Surface energy and electron affinity in films with (11-20) faces

Calculations with r2SCAN in VASP give the surface energy and electron affinity of the 16 films with (11-20) faces shown in the table.

```
crystal            crystal structure   film  surface energy (J/m²)  electron affinity (eV)
MgZn2N2(11-20)                 P-3m1  5.0 Å                    1.9                     4.9
Ga2In2AsN3(11-20)                R3m  8.9 Å                    0.8                     4.6
GaIn2Sb2As(11-20)               P3m1  6.6 Å                    0.5                     4.4
ZnCdO2(11-20)                    R3m  5.1 Å                    0.9                     4.4
Al3Ga2As5(11-20)                 R3m  8.0 Å                    0.8                     4.1
InAgSe2(11-20)                  P3m1  4.3 Å                    0.2                     3.8
GaCuO2(11-20)                   R-3m  7.4 Å                    1.2                     3.8
AlSb(11-20)                 wurtzite  4.4 Å                    0.5                     3.8
Al2AsP(11-20)                    R3m  3.9 Å                    0.7                     3.6
SrGe2(11-20)               CdI2 type  4.1 Å                    0.7                     3.6
In2SbP(11-20)                   P3m1  4.4 Å                    0.4                     3.6
Ga2In3As5(11-20)                 R3m  4.2 Å                    0.5                     3.6
SrHfSb2(11-20)                  R-3m  8.4 Å                    0.8                     3.5
ScInN2(11-20)                   P3m1  8.9 Å                    1.6                     3.2
YH2Cl(11-20)                  P6/mmm  3.8 Å                    0.5                     3.1
MgScGaO4(11-20)                  R3m  4.9 Å                    1.5                     2.2
```

The table shows no clear relation between surface energy and electron affinity. For the 3 crystals that contain nitrogen, the mean electron affinity is 4.2 eV, against 3.7 eV for the others. MgZn2N2(11-20) has the largest electron affinity in the table, at 4.9 eV, and MgScGaO4(11-20) the smallest, at 2.2 eV.